The table below lists the density and mean nearest-neighbour distance of 11 crystals of two elements, as calculated with WC in Quantum ESPRESSO 7.5. The mean atomic mass is included for reference. It is fixed by the formula and does not come from the calculations.

| crystal | density (g/cm³) | mean nearest-neighbour distance (Å) | mean atomic mass (u) |
|---|---|---|---|
| TaW (CsCl type) | 18.2 | 2.7851 | 182.4 |
| Au3Pd5 (I4/mmm) | 15.0 | 2.7965 | 140.4 |
| ZrMo2 (cubic Laves) | 8.8 | 2.8201 | 94.4 |
| FePd3 (Cu3Au type) | 11.0 | 2.7156 | 93.8 |
| SrSe (rock salt) | 4.6 | 3.0990 | 83.3 |
| NiRu (P4/mmm) | 11.1 | 2.5645 | 79.9 |
| GaAs (rock salt) | 6.4 | 2.6581 | 72.3 |
| WO2 (P4_2/mnm) | 10.8 | 1.9717 | 71.9 |
| ScCr2 (P6_3/mmc) | 5.7 | 2.5924 | 49.6 |
| RuO2 (rutile) | 7.1 | 1.9368 | 44.4 |
| AlO (I4/mmm) | 2.8 | 1.9279 | 21.5 |

Of the crystals listed, SrSe has the largest mean nearest-neighbour distance (3.0990 Å), while AlO has the smallest mean nearest-neighbour distance (1.9279 Å). As a rule, though not without exceptions, the mean nearest-neighbour distance is larger for those crystals whose mean atomic mass is higher. The trend does not hold for TaW and SrSe: although TaW has the higher mean atomic mass of the two (182.4 u against 83.3 u), its mean nearest-neighbour distance of 2.7851 Å is smaller than the 3.0990 Å of SrSe. Although the mean atomic mass is almost equal for GaAs (72.3 u) and WO2 (71.9 u), a clear difference in mean nearest-neighbour distance is found, 2.6581 Å compared with 1.9717 Å.